## Surface energy and ionisation energy for films that contain hafnium

The calculations covered 13 films that contain hafnium. They were done in the unnamed code with PBE. The table records the surface energy and ionisation energy for each.

| crystal | crystal structure | film | surface energy (J/m²) | ionisation energy (eV) |
|---|---|---|---|---|
| HfPtSe2S2(110) | Imm2 | 5.3 Å | 0.5 | 5.540 |
| HfSe2(001) | P2_1/c | 9.9 Å | 0.6 | 5.315 |
| Zr3HfO8(001) | Immm | 6.9 Å | 0.7 | 7.357 |
| HfGeO4(100) | Cmmm | 16.5 Å | 0.8 | 7.722 |
| HfTiO4(100) | C2/m | 10.3 Å | 0.9 | 6.040 |
| HfSnO4(010) | Cmmm | 6.9 Å | 0.9 | 7.532 |
| Sr2HfSnO6(100) | I4/m | 5.8 Å | 0.9 | 5.344 |
| KLaHf2O6(100) | Imm2 | 11.7 Å | 1.0 | 5.880 |
| Sr2ZrHfO6(100) | I4/m | 11.6 Å | 1.1 | 5.927 |
| HfO2(110) | P4_2/mnm | 10.4 Å | 1.1 | 6.910 |
| HfSiO4(110) | I4_1/amd | 9.4 Å | 1.2 | 7.855 |
| HfWO4(100) | Pmn2_1 | 4.5 Å | 1.6 | 2.740 |
| HfTiNi2Sn2(110) | Pmn2_1 | 3.8 Å | 1.7 | 4.266 |

In these crystals, the surface energy did not follow the ionisation energy in any clear way.